### Computed layer spacing, minimum direct gap and mean nearest-neighbour distance of sheets that contain gallium

We calculated the layer spacing, minimum direct gap and mean nearest-neighbour distance of 8 sheets that contain gallium with r2SCAN+D3(BJ)-ATM in the unnamed code. The table gives the values.

```
crystal                      form  layer spacing (Å)  minimum direct gap (eV)  mean nearest-neighbour distance (Å)
GaInTe2                  3 layers              8.799                    1.062                                 2.68
GaInTeS       parallel, S over Ga              8.336                    1.439                                 2.59
Ga2TeSe                  2 layers              8.320                    1.373                                 2.50
Al2GaInTeSe3             4 layers              8.439                    1.295                                 2.49
GaSe                     3 layers              8.100                    1.866                                 2.44
GaTeCl                   2 layers              7.295                    2.771                                 2.33
GaS                      2 layers              7.816                    2.776                                 2.33
Li3AlGa2S6               3 layers              5.145                    2.788                                 2.32
```

- In this set, the minimum direct gap was largest for Li3AlGa2S6, with 2.788 eV, and smallest for GaInTe2, with 1.062 eV.
- Crystals with a larger layer spacing mostly had a smaller minimum direct gap.
- Against this tendency, GaInTeS had a larger layer spacing than Ga2TeSe (8.336 Å against 8.320 Å) but a minimum direct gap that was larger (1.439 eV against 1.373 eV).
- Splitting the table gave a mean minimum direct gap of 1.265 eV for the 3 crystals that contain indium and of 2.315 eV for the rest.